We calculated the band gaps of 12 crystals that contain oxygen with LAK, using VASP 6.6.1. The table collects the results. Structure relaxation was done separately, with PBE. Mean atomic mass is given for reference. It is determined by the formula, not computed.

```
crystal      structure  band gap (eV)  mean atomic mass (u)
Mg9Zn2CdO12       C2/m           3.68                  27.2
SiGeO4            Pmma           4.63                  27.5
CsKBrNO8         I-4m2           0.00                  32.8
MgZn3O4             Cm           2.02                  35.6
CdFe5O8          F-43m           0.00                  37.1
LuInSi2O7           C2           4.06                  41.6
Ba2TiMoO6       P4/mmm           0.00                  51.4
BaSrZrHfO6        P4mm           4.01                  59.1
ZnSn5O6             Cm           1.31                  62.9
ScTaPb2O6         Pmm2           3.11                  73.6
HfTiPb2O6       P4/mmm           2.17                  73.7
Y4Sb2O          I4/mmm           0.00                  87.9
```

Sorting by band gap does not bring the mean atomic mass into any clear order.